Table of band gap, volume per atom and lattice parameter c for crystals of space group P-42_1m

This table holds calculated band gap, volume per atom and lattice parameter c for 6 crystals of space group P-42_1m. The method was LDA, run in CP2K 2026.2.

```json
[
  {"crystal": "AgInTe2", "band gap (eV)": 0.00, "volume per atom (Å³)": 27.6, "c (Å)": 4.3249},
  {"crystal": "GaAgTe2", "band gap (eV)": 0.00, "volume per atom (Å³)": 25.0, "c (Å)": 4.0015},
  {"crystal": "AlAgTe2", "band gap (eV)": 0.00, "volume per atom (Å³)": 24.6, "c (Å)": 4.0494},
  {"crystal": "ZrSiO4", "band gap (eV)": 2.52, "volume per atom (Å³)": 9.9, "c (Å)": 5.9903},
  {"crystal": "TiSiO4", "band gap (eV)": 1.46, "volume per atom (Å³)": 8.8, "c (Å)": 5.6619},
  {"crystal": "SiGeO4", "band gap (eV)": 3.35, "volume per atom (Å³)": 8.3, "c (Å)": 5.5267}
]
```

The crystals that contain tellurium number 3. They have a mean band gap of 0.00 eV. For the rest it is 2.44 eV. The volume per atom tends to fall as the band gap rises. It is mostly smaller where the band gap is larger. ZrSiO4 is an exception. Its band gap is larger than that of TiSiO4, 2.52 eV against 1.46 eV. Yet its volume per atom is larger, 9.9 Å³ against 8.8 Å³.